Calculated mean nearest-neighbour distance and surface energy of films with (001) faces

Below we give the mean nearest-neighbour distance and surface energy for 11 films with (001) faces, as calculated with MEAM in LAMMPS 22 Jul 2025.

```
crystal,crystal structure,film,mean nearest-neighbour distance (Å),surface energy (J/m²)
W(001),bcc,6.3 Å,2.7070,3.863
Ir(001),fcc,3.8 Å,2.7153,2.905
V4Pd5(001),I4/mmm,5.5 Å,2.6800,2.332
Pt2Mo(001),Immm,4.1 Å,2.7683,2.885
Ag(001),fcc,14.2 Å,2.8510,0.969
Rh(001),fcc,5.7 Å,2.6870,2.906
Pt(001),fcc,5.9 Å,2.7411,2.274
CoPt(001),C2/m,8.8 Å,2.5593,2.473
Ni5Pd(001),P2/m,12.2 Å,2.5096,1.637
FeCo(001),Imma,7.9 Å,2.4300,2.461
MnFe2Co2(001),C2/m,4.4 Å,2.3609,2.152
```

We find no clear trend linking the surface energy to the mean nearest-neighbour distance across these crystals. With 2.8510 Å, Ag(001) reaches the largest mean nearest-neighbour distance of the set. MnFe2Co2(001) marks the other end with 2.3609 Å.